Crystals that contain fluorine: calculated band gap and mean nearest-neighbour distance

Using VASP with r2SCAN, we obtained the band gap and mean nearest-neighbour distance of 14 crystals that contain fluorine, listed below.

| crystal | structure | band gap (eV) | mean nearest-neighbour distance (Å) |
|---|---|---|---|
| TlNiF3 | cubic perovskite | 2.620 | 2.206 |
| NaCaF3 | cubic perovskite | 5.906 | 2.378 |
| Au4NF | I-4m2 | 0.000 | 2.179 |
| SbO2F | P4/mmm | 0.000 | 1.930 |
| Zn2PF | P-6m2 | 0.000 | 2.334 |
| Na2F | CdI2 type | 0.000 | 2.350 |
| RbK2BiF6 | Fm-3m | 4.659 | 2.520 |
| MgHgF3 | cubic perovskite | 0.000 | 2.160 |
| CaF2 | rutile | 7.549 | 2.250 |
| CdF2 | rutile | 3.518 | 2.220 |
| NaMgF3 | Pnma | 8.128 | 2.032 |
| Li3InF6 | Fm-3m | 5.891 | 2.114 |
| LiBiF6 | R-3 | 3.323 | 2.006 |
| KVF3 | cubic perovskite | 1.575 | 2.237 |

No clear trend links the band gap to the mean nearest-neighbour distance within this table.